**Calculated density, formation energy, mean nearest-neighbour distance and band gap of crystals that contain tellurium**

The table lists the density, formation energy, mean nearest-neighbour distance and band gap of 11 crystals that contain tellurium. All values were calculated with AM05 in VASP.

| crystal | density (g/cm³) | formation energy (eV/atom) | mean nearest-neighbour distance (Å) | band gap (eV) |
|---|---|---|---|---|
| Na2LiCuTe2 (P-6m2) | 4.24 | -0.66 | 2.83 | 0.7 |
| KGaTe2 (I-42d) | 4.12 | -0.64 | 2.85 | 1.4 |
| Cd4TeSe3 (Pmm2) | 5.62 | -0.53 | 2.67 | 0.4 |
| Cd3Te2Se (P3m1) | 5.71 | -0.46 | 2.73 | 0.3 |
| SnPb3Te4 (C2/m) | 7.84 | -0.35 | 3.19 | 0.5 |
| TaNbTe8 (P422) | 7.42 | -0.31 | 2.86 | 0.0 |
| In2HgTe4 (I-42m) | 6.34 | -0.28 | 2.82 | 0.5 |
| ZrSn3Te8 (R-3m) | 6.43 | -0.26 | 2.91 | 0.0 |
| CdHg5Te6 (Pm) | 7.43 | -0.22 | 2.83 | 0.0 |
| HgTe (wurtzite) | 7.77 | -0.18 | 2.83 | 0.0 |
| PbBi2Te4 (I-4m2) | 7.58 | -0.15 | 3.11 | 0.0 |

Band gap and formation energy mostly run in opposite directions. A larger band gap usually comes with a lower formation energy. An exception is In2HgTe4. Its band gap of 0.5 eV is larger than the 0.3 eV of Cd3Te2Se. Its formation energy of -0.28 eV/atom is higher than the -0.46 eV/atom of Cd3Te2Se. For the 3 crystals that contain mercury, the formation energy averages -0.23 eV/atom. The remaining crystals average -0.42 eV/atom. For formation energy, PbBi2Te4 stands at the top with -0.15 eV/atom. Na2LiCuTe2 stands at the bottom with -0.66 eV/atom. With AM05, calculated band gaps usually fall below measured values.